Crystals that contain oxygen: calculated mean nearest-neighbour distances

The mean nearest-neighbour distances reported here for 9 crystals that contain oxygen are calculated values. I obtained them with rigid-ion Morse, as implemented in LAMMPS, and list them in the table. The mean atomic mass column requires no calculation, as it is determined by the formula of each crystal.

| crystal | structure | mean nearest-neighbour distance (Å) | mean atomic mass (u) |
|---|---|---|---|
| Ba3CaZr4O12 | P-42m | 2.2422 | 50.4 |
| BaSrZrTiO6 | Pmmm | 2.1619 | 46.0 |
| Sr2ZrTiO6 | I4/m | 2.1237 | 41.0 |
| MgSnO3 | R3m | 2.0250 | 38.2 |
| Ca2Zn5O7 | R3m | 1.9864 | 37.1 |
| SnSiO4 | I4_1/a | 1.7078 | 35.1 |
| Ti3Zn2O8 | R-3m | 1.9434 | 31.0 |
| Mg2ZnO3 | C2/m | 2.0978 | 27.0 |
| Mg5ZnO6 | P31m | 1.9750 | 23.6 |

At 2.2422 Å, the mean nearest-neighbour distance of Ba3CaZr4O12 is the largest in the table. The smallest mean nearest-neighbour distance, 1.7078 Å, belongs to SnSiO4. The mean atomic mass and the mean nearest-neighbour distance broadly go together in this table. A higher mean atomic mass usually comes with a larger mean nearest-neighbour distance. The trend breaks down for Ca2Zn5O7 relative to Mg2ZnO3. Its mean atomic mass is higher, at 37.1 u against 27.0 u, but its mean nearest-neighbour distance is smaller, at 1.9864 Å against 2.0978 Å.